A table of change in volume per atom and distance to the site's neighbours for lead-doped crystals that contain antimony

We begin with a table of 13 lead-doped crystals that contain antimony. It shows the change in volume per atom and distance to the site's neighbours of each crystal, calculated in VASP with r2SCAN.

| crystal | crystal structure | defect | change in volume (%) | mean distance to neighbours (Å) |
|---|---|---|---|---|
| ZrCoSb | half-Heusler | Pb-doped, cell of 24 atoms | 0.82 | 2.6878 |
| Al3InSbP3 | Pmm2 | Pb-doped, cell of 32 atoms | 1.31 | 2.7044 |
| MgNi2Sb | Heusler | Pb-doped, cell of 32 atoms | 0.76 | 2.7384 |
| Ga5SbAs4 | R3m | Pb-doped, cell of 30 atoms | 3.18 | 2.7460 |
| AlIn2SbP2 | I-4m2 | Pb-doped, cell of 30 atoms | 1.50 | 2.8155 |
| K2Sb4S7 | C2/c | Pb-doped, cell of 26 atoms | 0.13 | 2.8555 |
| Ga2In2Sb3As | R3m | Pb-doped, cell of 32 atoms | 1.31 | 2.8990 |
| Ga3In2Sb5 | R3m | Pb-doped, cell of 30 atoms | 1.33 | 2.9169 |
| Ga2InSbP2 | P3m1 | Pb-doped, cell of 24 atoms | -1.23 | 2.9402 |
| RuSb2 | Pnnm | Pb-doped, cell of 24 atoms | 0.85 | 2.9458 |
| AlSb | wurtzite | Pb-doped, cell of 36 atoms | 1.89 | 2.9489 |
| Hf2GaSb3 | P-4m2 | Pb-doped, cell of 24 atoms | 2.60 | 2.9844 |
| SrCaSb | I4/mmm | Pb-doped, cell of 30 atoms | 0.11 | 3.4089 |

We find no clear connection between change in volume per atom and distance to the site's neighbours among these crystals. Among these crystals, the distance to the site's neighbours is largest for Pb-doped SrCaSb and smallest for Pb-doped ZrCoSb, with values of 3.4089 Å and 2.6878 Å respectively.